For 11 crystals of space group Cm, the following table gives the effective electron mass, formation energy and mean nearest-neighbour distance. All values were calculated with WC, using SIESTA 5.4.2. It should be borne in mind that such calculations say nothing about whether each of these crystals can be prepared. Some are known only on paper.

```
crystal         electron mass (mₑ)  formation energy (eV/atom)  mean nearest-neighbour distance (Å)
BaSrTi2O6                      0.7                     -3.4795                                2.067
TaNbAl2O8                      1.4                     -2.9730                                1.869
In2SiGeO7                      0.3                     -2.0469                                1.774
Sc5InN6                        0.5                     -1.8579                                2.135
Ga4P3F3                        0.2                     -1.2612                                2.108
Mg3CdSe2S2                     0.2                     -1.1658                                2.508
Mg3ZnCd2Te6                    0.1                     -0.5600                                2.740
Al3Ga3As4P2                    0.1                     -0.4209                                2.413
GaAlAs2                        0.1                     -0.3991                                2.466
Mg2ZnAl3Sb3Te3                 0.1                     -0.3554                                2.694
Cd7Te5SeS                      0.1                     -0.3355                                2.680
```

The largest mean nearest-neighbour distance in the table belongs to Mg3ZnCd2Te6, at 2.740 Å, and the smallest to In2SiGeO7, at 1.774 Å. On the whole, the formation energy is higher where the mean nearest-neighbour distance is larger, though the tendency is not without exceptions. Compare BaSrTi2O6 with In2SiGeO7. The mean nearest-neighbour distance of BaSrTi2O6 is 2.067 Å, that of In2SiGeO7 1.774 Å, and yet the formation energy of BaSrTi2O6 (-3.4795 eV/atom) is lower than that of In2SiGeO7 (-2.0469 eV/atom).